Table: formation energy, minimum optical phonon frequency and elastic constant C11 of crystals that contain oxygen

The 16 crystals that contain oxygen in the following table were each treated with MACE-MPA-0+D3(BJ) in MACE 0.3.16, and the table shows the calculated formation energy, minimum optical phonon frequency and elastic constant C11.

| crystal | structure | formation energy (eV/atom) | min. optical phonon at Γ (cm⁻¹) | C11 (GPa) |
|---|---|---|---|---|
| Cu2Bi2SeSO2 | P4mm | −0.8277 | 54.3 | 156 |
| CdPbO2 | P4mm | −1.0578 | 85.7 | 80 |
| KLaAu4O8 | I-4 | −1.1330 | 91.0 | 117 |
| KLiO2 | P6_3/mmc | −1.1380 | −29.1 | 45 |
| GaInCu2O4 | P-3m1 | −1.3338 | 42.0 | 177 |
| Li8SnO6 | P6_3cm | −2.0310 | 94.9 | 140 |
| Lu2GaInO6 | P-3m1 | −2.6635 | −124.0 | 228 |
| Sr2HfPbO6 | Fm-3m | −2.7402 | −192.4 | 283 |
| Zr2SiPbO8 | I-4 | −2.7563 | 51.7 | 223 |
| Sr2HfPbO6 | P4/m | −2.7829 | −38.4 | 212 |
| NaLiTa2O6 | Fm-3m | −2.7939 | −239.4 | 429 |
| La2Hf3Ag2O10 | I4/mmm | −3.0263 | −110.4 | 270 |
| MgHf2ZnO6 | R3 | −3.1073 | 114.8 | 282 |
| MgTiO3 | R3c | −3.1588 | 234.1 | 308 |
| Ce2TiO6 | P-3m1 | −3.3923 | −149.2 | 282 |
| Ce3ZrO8 | P4/mmm | −3.6270 | 63.5 | 281 |

The formation energy and the elastic constant C11 broadly move in opposite directions. A crystal with a higher formation energy will usually have a lower elastic constant C11, though not always. Compare NaLiTa2O6 with Ce3ZrO8: NaLiTa2O6 has the higher formation energy (−2.7939 eV/atom against −3.6270 eV/atom) but the higher elastic constant C11 (429 GPa against 281 GPa). A further exception is Sr2HfPbO6 (Fm-3m) compared with La2Hf3Ag2O10: Sr2HfPbO6 (Fm-3m) has the higher formation energy (−2.7402 eV/atom against −3.0263 eV/atom), yet its elastic constant C11 is higher (283 GPa against 270 GPa). Of the crystals in the table, NaLiTa2O6 has the highest elastic constant C11 (429 GPa) and KLiO2 the lowest elastic constant C11 (45 GPa).

In the table of phonon frequencies, a negative value is the usual way of writing an imaginary frequency. An imaginary frequency means that the structure is not stable in this form.